# Calculated density, formation energy and mean nearest-neighbour distance for crystals that contain tin

This table gathers calculated density, formation energy and mean nearest-neighbour distance for 17 crystals that contain tin. The calculations were done in UPET with PET-MAD-S 1.6. We list the mean atomic mass for reference. It is worked out from the formula, not from the calculations.

<table>
<tr><th>crystal</th><th>density (g/cm³)</th><th>formation energy (eV/atom)</th><th>mean nearest-neighbour distance (Å)</th><th>mean atomic mass (u)</th></tr>
<tr><td>Ba2GeSnF12 (C2/m)</td><td>4.975</td><td>-3.3908</td><td>1.9990</td><td>43.4</td></tr>
<tr><td>Cs2SnF6 (P-3m1)</td><td>4.811</td><td>-3.0317</td><td>2.2322</td><td>55.4</td></tr>
<tr><td>Sn2BrNF4 (Pmmm)</td><td>4.010</td><td>-1.2270</td><td>2.1409</td><td>50.9</td></tr>
<tr><td>La3Sn7 (Cmmm)</td><td>7.297</td><td>-0.6997</td><td>3.2315</td><td>124.8</td></tr>
<tr><td>SrSn2 (P6/mmm)</td><td>5.506</td><td>-0.4754</td><td>3.1415</td><td>108.3</td></tr>
<tr><td>KSnSb (P6_3mc)</td><td>4.236</td><td>-0.4533</td><td>3.1250</td><td>93.2</td></tr>
<tr><td>Sn7Se5S2 (C2/m)</td><td>5.741</td><td>-0.4157</td><td>2.9556</td><td>92.1</td></tr>
<tr><td>ZnSn3Te3Se (R3m)</td><td>4.717</td><td>-0.2693</td><td>2.7903</td><td>110.4</td></tr>
<tr><td>Ta3Nb3Sn2 (Pmm2)</td><td>11.803</td><td>-0.1535</td><td>2.7074</td><td>132.4</td></tr>
<tr><td>Hg3Pt2Sn (R3m)</td><td>13.660</td><td>-0.1383</td><td>2.7581</td><td>185.1</td></tr>
<tr><td>InCuAuSn (P3m1)</td><td>10.018</td><td>-0.1092</td><td>2.6766</td><td>123.5</td></tr>
<tr><td>Ge3Sn (P3m1)</td><td>5.346</td><td>0.0504</td><td>2.5225</td><td>84.1</td></tr>
<tr><td>SiGe2Sn (R3m)</td><td>4.848</td><td>0.0780</td><td>2.4642</td><td>73.0</td></tr>
<tr><td>In2Sn (antifluorite)</td><td>6.219</td><td>0.0798</td><td>3.1143</td><td>116.1</td></tr>
<tr><td>AgSn2 (I4/mmm)</td><td>8.181</td><td>0.1424</td><td>3.0331</td><td>115.1</td></tr>
<tr><td>MgSnSeC (R3m)</td><td>4.410</td><td>0.3116</td><td>2.2595</td><td>58.5</td></tr>
<tr><td>Ge5Sn4C (R3m)</td><td>5.500</td><td>0.4117</td><td>2.4317</td><td>85.0</td></tr>
</table>

Ge5Sn4C has the highest formation energy here, 0.4117 eV/atom, while Ba2GeSnF12 has the lowest formation energy, -3.3908 eV/atom. Knowing the formation energy of a crystal here tells us little about its density. The mean formation energy is -2.5498 eV/atom for the 3 crystals that contain fluorine and -0.1172 eV/atom for those that do not.